r2SCAN+rVV10 calculations with VASP were performed for 11 films with (100) faces, and the resulting ionisation energy and band gap are given in the table. The crystal structures were not relaxed in these calculations but taken from a prior relaxation with PBEsol.

```
crystal,crystal structure,film,ionisation energy (eV),band gap (eV)
Sr2Ca2SiGe(100),Pmn2_1,9.8 Å,3.004,0.406
Pb4TeSe2S(100),I4/mmm,12.3 Å,4.366,0.899
SiSn(100),Ama2,"6.3 Å, H-capped",4.927,1.546
AlBN2(100),Pmn2_1,12.7 Å,5.171,3.157
BaTe3(100),P-42_1m,15.8 Å,5.178,1.085
Mg5TeS4(100),I-4m2,6.2 Å,5.197,2.317
Bi2Se3(100),Pnma,11.7 Å,5.483,1.233
YAgTe2(100),P-42_1m,17.3 Å,5.521,0.921
MgZn4S5(100),I-4,8.6 Å,6.255,2.133
SnSiO4(100),P-42_1m,4.5 Å,8.399,3.256
SiO2(100),rutile,8.4 Å,9.155,5.462
```

Among the crystals listed, SiO2(100) exhibits the largest band gap, at 5.462 eV, while Sr2Ca2SiGe(100) exhibits the smallest, at 0.406 eV. In most cases, the ionisation energy is higher where the band gap is larger.

This tendency is not followed by AlBN2(100) and YAgTe2(100). Although the band gap of AlBN2(100) is larger (3.157 eV against 0.921 eV), its ionisation energy of 5.171 eV is lower than the 5.521 eV of YAgTe2(100). A similar exception is presented by SiSn(100) and BaTe3(100). For SiSn(100), a larger band gap was calculated (1.546 eV, compared with 1.085 eV for BaTe3(100)), but the ionisation energy obtained for SiSn(100) (4.927 eV) is lower than that of BaTe3(100), which amounts to 5.178 eV.